The calculations cover 17 crystals that contain manganese. They were run with r2SCAN in VASP. The table collects the resulting net spin moment per atom and band gap on the k-point mesh. The crystal structures were relaxed beforehand with PBE+U. Gaps under 0.1 eV are given as zero. Unlike the other columns, the mean atomic mass is not computed. It is taken from the formula.

| crystal | structure | mean atomic mass (u) | net moment per atom (μB) | gap on the k-point mesh (eV) |
|---|---|---|---|---|
| Sr2Ca2Mn9O17 | C2 | 34.1 | 1.233 | 0.00 |
| K2MnNiF8 | P2_1/c | 28.7 | 0.416 | 0.92 |
| Cs2MnTlF6 | R-3m | 63.9 | 0.400 | 0.00 |
| Nb2Mn4O9 | P-3c1 | 36.6 | 0.000 | 2.01 |
| V4Mn3Fe2O18 | P-1 | 28.5 | 0.037 | 0.58 |
| Mn6FeSbO12 | Cm | 35.0 | 1.450 | 0.00 |
| Mg2MnGaO5 | Ima2 | 28.1 | 0.000 | 0.58 |
| V4Mn2Ni3O18 | P-1 | 28.8 | 0.370 | 0.68 |
| LaMnSi2O7 | Cmme | 32.9 | 0.000 | 1.92 |
| Li2MnC2O6 | P2_1/c | 17.2 | 0.000 | 3.28 |
| Mn2PtO6 | P4_2/mnm | 44.6 | 0.683 | 0.00 |
| Mn2TlO4 | Pnma | 54.0 | 1.000 | 0.63 |
| Mn2InBiO6 | R3 | 53.0 | 0.799 | 0.45 |
| La2MnO4 | P4_2/ncm | 56.7 | 0.000 | 0.81 |
| Ba3SrMn2O6 | Cc | 58.8 | 0.000 | 2.34 |
| Li2Mn3AlO8 | P2/c | 23.8 | 0.714 | 0.41 |
| Mn2AgF6 | P321 | 36.9 | 1.000 | 0.00 |

Look at the net spin moment per atom and the band gap on the k-point mesh side by side. Where the net spin moment per atom is larger, the band gap on the k-point mesh is mostly smaller. One exception is Mn2TlO4 against Cs2MnTlF6. Mn2TlO4 has the larger net spin moment per atom (1.000 μB against 0.400 μB). Yet its band gap on the k-point mesh is larger: 0.63 eV against 0.00 eV.